The calculations cover 14 crystals that contain silicon. They were run with PBE in the unnamed code. The table collects the resulting volume per atom and density. Note the difference in origin: the mean atomic mass is set by the formula, while the other values are calculated.

| crystal | structure | volume per atom (Å³) | density (g/cm³) | mean atomic mass (u) |
|---|---|---|---|---|
| Ca3Si2N | P4/mmm | 35.5 | 1.5 | 32 |
| Si3C4 | Pmm2 | 15.4 | 2.0 | 19 |
| Si4Ge | P3m1 | 29.8 | 2.1 | 37 |
| MgSi6C6 | P1 | 15.8 | 2.1 | 20 |
| Sc2SiF2 | P4/mmm | 23.9 | 2.2 | 31 |
| Al3Si2F | I4/mmm | 19.6 | 2.2 | 26 |
| Si2C | I4/mmm | 14.3 | 2.6 | 23 |
| Si2S3 | R-3m | 19.1 | 2.6 | 30 |
| Mg2Si3N3 | R-3m | 13.6 | 2.7 | 22 |
| Si4C | Im-3m | 13.7 | 3.0 | 25 |
| Si3P2 | P-3m1 | 16.0 | 3.0 | 29 |
| Si3N4 | P6_3/m | 10.6 | 3.1 | 20 |
| Si3As2 | Cmmm | 22.8 | 3.4 | 47 |
| Ta3Si | R-3 | 18.6 | 12.7 | 143 |

The mean atomic mass and the volume per atom tend to go together. A higher mean atomic mass mostly comes with a larger volume per atom. One exception is Ta3Si against Sc2SiF2. Ta3Si has the higher mean atomic mass (143 u against 31 u). Yet its volume per atom is smaller: 18.6 Å³ against 23.9 Å³.